Below are 9 point defects in crystals that contain nitrogen. For each one, VASP 6.6.1 calculations at the r2SCAN level give the distance to the site's neighbours, change in volume per atom and maximum gap near the Fermi level shown.

```
crystal	crystal structure	defect	mean distance to neighbours (Å)	change in volume (%)	max. gap near the Fermi level (eV)
Si3N4	P31c	Zn-doped, cell of 28 atoms	1.925	2.696	4.6
Si3Ge3N8	P-6	O-doped, cell of 28 atoms	1.807	1.729	3.1
Si2GeN4	Pm	12.5% C	1.865	2.515	2.1
GaN	zinc blende	Li-doped, cell of 32 atoms	2.059	0.330	2.0
Zr3Ge3N8	C2	Ga-doped, cell of 28 atoms	2.019	0.802	1.9
YSc2InN4	P2/m	6.25% O	2.373	-0.213	1.4
YSc2In3N6	Cm	16.7% O	2.423	2.044	1.1
Al4PN3	Pm	O-doped, cell of 32 atoms	1.979	0.507	0.6
Sc4InN5	R-3m	25% Hf	2.244	-0.134	0.4
```

The distance to the site's neighbours is largest for YSc2In3N6 with 16.7% O, at 2.423 Å, and smallest for O-doped Si3Ge3N8, at 1.807 Å. Sort the table by maximum gap near the Fermi level, and the distance to the site's neighbours mostly decreases along it. Compare Li-doped GaN and O-doped Al4PN3: the maximum gap near the Fermi level is 2.0 eV for Li-doped GaN and 0.6 eV for O-doped Al4PN3, while the distance to the site's neighbours is 2.059 Å and 1.979 Å. So Li-doped GaN has the larger maximum gap near the Fermi level but a larger distance to the site's neighbours. Split the table into the 3 crystals that contain indium and the rest. The mean distance to the site's neighbours is 2.347 Å in the first group and 1.942 Å in the second.